# Films that contain hafnium: surface energy and mean nearest-neighbour distance

The table below lists surface energy and mean nearest-neighbour distance for 9 films that contain hafnium. These are calculated values, obtained with PET-MAD-S 1.6 using UPET 0.3.1.

```
crystal           crystal structure    film  surface energy (J/m²)  mean nearest-neighbour distance (Å)
HfTi3N2(010)                   Amm2   3.5 Å                  2.375                                 2.07
HfTaNb2N4(11-20)               P3m1   6.0 Å                  2.687                                 2.10
Zr2Hf3N5(100)                  C2/m   9.3 Å                  2.622                                 2.15
HfN(110)                  rock salt   9.6 Å                  2.849                                 2.21
HfVGe(001)                   I4/mmm  14.4 Å                  1.924                                 2.64
Hf3Sb(0001)                P6_3/mmc   7.7 Å                  1.565                                 3.06
ZrHf2MoPb2(001)                Immm  22.7 Å                  0.745                                 2.96
HfPtGe(110)            half-Heusler   8.6 Å                  2.095                                 2.60
HfTaNbC3(010)                  Imm2   4.5 Å                  1.892                                 2.17
```

The mean nearest-neighbour distance is largest for Hf3Sb(0001), with 3.06 Å, and smallest for HfTi3N2(010), with 2.07 Å. Crystals with a higher surface energy tend to have a smaller mean nearest-neighbour distance, though this is a tendency rather than a strict rule. HfN(110) and HfTi3N2(010) are a case where the trend breaks. Although HfN(110) has the higher surface energy, at 2.849 J/m² versus 2.375 J/m², its mean nearest-neighbour distance is larger, at 2.21 Å versus 2.07 Å.